So what's in the table: 10 crystals that contain lithium, with formation energy and mean nearest-neighbour distance for each, worked out using LDA in GPAW.

| crystal | structure | formation energy (eV/atom) | mean nearest-neighbour distance (Å) |
|---|---|---|---|
| LiAlPbBi2 | Pmmm | 0.17 | 2.87 |
| Li2Y | cubic Laves | 0.12 | 3.02 |
| LiMg | CsCl type | -0.07 | 2.91 |
| LiAuPd2 | Heusler | -0.24 | 2.66 |
| Li7Au2N3 | R-3m | -0.44 | 2.01 |
| Li2CdSnS4 | I-42m | -0.94 | 2.39 |
| LiGaSeS | I2_12_12_1 | -1.00 | 2.34 |
| BaLiAs | P6_3/mmc | -1.02 | 2.88 |
| LiWO3 | cubic perovskite | -2.41 | 2.07 |
| Li2NbSbO6 | R-3 | -2.46 | 1.96 |

There's a general trend here: the higher the formation energy, the larger the mean nearest-neighbour distance, more or less. One exception is Li7Au2N3 against BaLiAs: Li7Au2N3 has the higher formation energy (-0.44 eV/atom versus -1.02 eV/atom), but its mean nearest-neighbour distance is smaller, 2.01 Å versus 2.88 Å.

Compare LiAlPbBi2 with LiMg as well: LiAlPbBi2 has a higher formation energy, 0.17 eV/atom against -0.07 eV/atom, and still its mean nearest-neighbour distance of 2.87 Å is smaller than the 2.91 Å we get for LiMg. Of all the crystals listed, LiAlPbBi2 comes out with the highest formation energy, 0.17 eV/atom, while Li2NbSbO6 has the lowest, -2.46 eV/atom.